**Results of a calculation of volume per atom and formation energy for crystals of space group P3m1**

In a series of VASP 6.6.1 calculations with PBE+D3(BJ), the volume per atom and formation energy were determined for 11 crystals of space group P3m1, and the table summarizes the outcome. The mean atomic mass in the table is not a result of the calculations but follows directly from the chemical formula.

```
crystal,mean atomic mass (u),volume per atom (Å³),formation energy (eV/atom)
Ta2TeSe3,121,21.992,-0.675
NbReW2S8,75,17.564,-0.858
Re2TeSe3,123,20.494,-0.010
AlBiO3,57,13.238,-1.783
Nb4Te3Se5,96,22.846,-0.679
Ta2Te3Se,137,24.194,-0.432
TaW3SeS7,86,18.034,-0.932
InB5N6,21,10.655,-0.579
GaIn3Se3S,85,27.215,-0.509
PtTeS,118,20.108,-0.394
Bi6TeSe5,148,29.842,-0.310
```

Crystals with a higher formation energy tend to have a higher mean atomic mass as well, although the trend is not strict. An exception to the trend appears when InB5N6 is compared with TaW3SeS7. The formation energy of InB5N6, -0.579 eV/atom, is higher than that of TaW3SeS7, -0.932 eV/atom, and still its mean atomic mass is lower, 21 u against 86 u. Within the table, Re2TeSe3 has the highest formation energy, at -0.010 eV/atom, while AlBiO3 has the lowest, at -1.783 eV/atom. If only the 6 crystals that contain tellurium are considered, the average formation energy is -0.417 eV/atom, whereas the other crystals give an average of -0.932 eV/atom. Calculations of this kind do not show whether all of these crystals can actually be made, and some of them exist only on paper.